For 18 films that contain selenium we computed the mean nearest-neighbour distance and band gap at the PBEsol level in GPAW 26.7.0. The results are given in the following table.

\begin{tabular}{lrrrr}
\hline
crystal & crystal structure & film & mean nearest-neighbour distance (Å) & band gap (eV) \\
\hline
NaCuSe(100) & P4/nmm & 6.0 Å & 2.534 & 0.354 \\
InCuSeS(11-20) & P3m1 & 8.0 Å & 2.375 & 0.558 \\
MnSe(001) & rock salt & 5.2 Å & 2.602 & 0.000 \\
Bi2SeO2(101) & I4/mmm & 7.4 Å & 2.309 & 1.690 \\
Sn3Te2Se(11-20) & P-3m1 & 8.7 Å & 2.862 & 0.444 \\
Pb5Te2Se3(100) & C2/m & 6.4 Å & 2.836 & 0.790 \\
RbBSe3(001) & P2\_1/c & 5.9 Å & 2.274 & 1.617 \\
Cu2GeSe3(100) & Imm2 & 7.9 Å & 2.353 & 0.000 \\
Zn2HgTe2Se(11-20) & P3m1 & 6.4 Å & 2.547 & 1.401 \\
Ge2SnSe2S(11-20) & P3m1 & 7.9 Å & 2.542 & 0.784 \\
BaTiAg2Se4(001) & I222 & 4.2 Å & 2.546 & 1.584 \\
LuAgSe2(001) & P2\_12\_12\_1 & 13.4 Å & 2.621 & 1.031 \\
Hg6Te5Se(010) & Cm & 6.8 Å & 2.728 & 0.754 \\
TlCuSe2(110) & I-42d & 8.3 Å & 2.415 & 0.196 \\
Pt2Se3S(010) & Cm & 5.6 Å & 2.389 & 0.000 \\
Ge4SnTe3Se2(010) & Cm & 8.2 Å & 2.699 & 0.542 \\
MnZnSe2(11-20) & P3m1 & 8.1 Å & 2.417 & 0.482 \\
Na3AlGeSe(010) & Ima2 & 13.8 Å & 2.754 & 0.481 \\
\hline
\end{tabular}

We see no clear link between the mean nearest-neighbour distance and the band gap for these crystals. With mean nearest-neighbour distances of 2.542 Å and 2.546 Å, Ge2SnSe2S(11-20) and BaTiAg2Se4(001) are almost level, but the band gap separates them clearly: 0.784 eV against 1.584 eV.